Using PBEsol in GPAW with local orbitals, the band gaps were calculated for 6 crystals that contain silver, and these values make up the table below. All calculations were done on structures that had previously been relaxed with PBE. Unlike the other columns, the mean atomic mass was not calculated but taken from the formula of each crystal.

```
crystal              mean atomic mass (u)  band gap (eV)
InAgAu3Bi (P-6m2)                   170.4           0.00
In2Ag (I4/mcm)                      112.5           0.00
InCu3AgBi (P-6m2)                   103.7           0.00
HfAg4S4 (I-42m)                      82.0           0.97
K3NbAg6P2S12 (I222)                  54.3           1.04
KAg2PS4 (I-42m)                      51.8           1.09
```

In most cases, the crystals with a higher mean atomic mass are the ones whose band gap is smaller, so the two properties tend to change in opposite directions.